### Density and mean nearest-neighbour distance of crystals that contain carbon

Table entries give the density and mean nearest-neighbour distance for 13 crystals that contain carbon. These values come from HSE06 calculations carried out in the unnamed plane-wave code.

```
crystal            density (g/cm³)  mean nearest-neighbour distance (Å)
TiWSiC3 (P3m1)                 6.8                                 1.94
Hf3TaSiC (Aem2)               13.1                                 2.53
GeC (Iba2)                     6.2                                 1.76
Zr3HfCN3 (Pm-3m)               8.7                                 2.29
TiVCN (R3m)                    5.7                                 2.07
Zr2GaC (P6_3/mmc)              6.5                                 2.46
GeSnC2 (P-4m2)                 6.5                                 2.06
Ta3Mo3C4N2 (P2)               11.9                                 2.19
Hf4CN2 (I-4m2)                13.2                                 2.24
Ca3MgC4N8 (R-3m)               2.3                                 1.51
CaC2 (C2/m)                    2.2                                 1.68
TaVC2 (P4/mmm)                10.6                                 2.15
SiC (R3m)                      3.2                                 1.88
```

The density ranges from 2.2 g/cm³ for CaC2 to 13.2 g/cm³ for Hf4CN2. Where the density is higher, the mean nearest-neighbour distance is mostly larger too. The tendency does not hold for TaVC2 and Zr2GaC: TaVC2 has the higher density, 10.6 g/cm³ against 6.5 g/cm³, but a smaller mean nearest-neighbour distance, 2.15 Å against 2.46 Å. Among the 3 entries that contain tantalum, the mean density is 11.9 g/cm³. Among the other entries, it is 6.1 g/cm³.